## Crystals that contain antimony: formation energy and mean nearest-neighbour distance

Each row holds one of 14 crystals that contain antimony, together with its formation energy and mean nearest-neighbour distance. The values come from PET-OMat-S calculations run in UPET 0.3.1.

```
crystal       structure  formation energy (eV/atom)  mean nearest-neighbour distance (Å)
Y4Sb2Te3          P-43m                      -0.769                               3.0372
Au2Sb            P4/nmm                      -0.001                               2.8504
Cu2Au2BiSb         I4mm                      -0.007                               2.7401
In2SbAs            P3m1                      -0.151                               2.7372
Al5Bi2Sb3           R3m                      -0.041                               2.7196
Al5InSb6           P3m1                      -0.127                               2.7145
Mg6SbAs3           R-3m                      -0.400                               2.6948
Mn2CdNiSb2          R3m                       0.113                               2.6106
PdSb        zinc blende                      -0.063                               2.6024
GeSb2Te2S2           Cm                      -0.086                               2.5937
Al4Sb3P           P-43m                      -0.224                               2.5408
VPbSbN             P3m1                      -0.175                               2.3225
Al2GaSbN2          P2_1                      -0.484                               2.0651
B2SbP               R3m                       0.144                               2.0403
```

The highest formation energy in the table belongs to B2SbP, at 0.144 eV/atom, and the lowest to Y4Sb2Te3, at -0.769 eV/atom. Knowing the formation energy of a crystal here says little about its mean nearest-neighbour distance.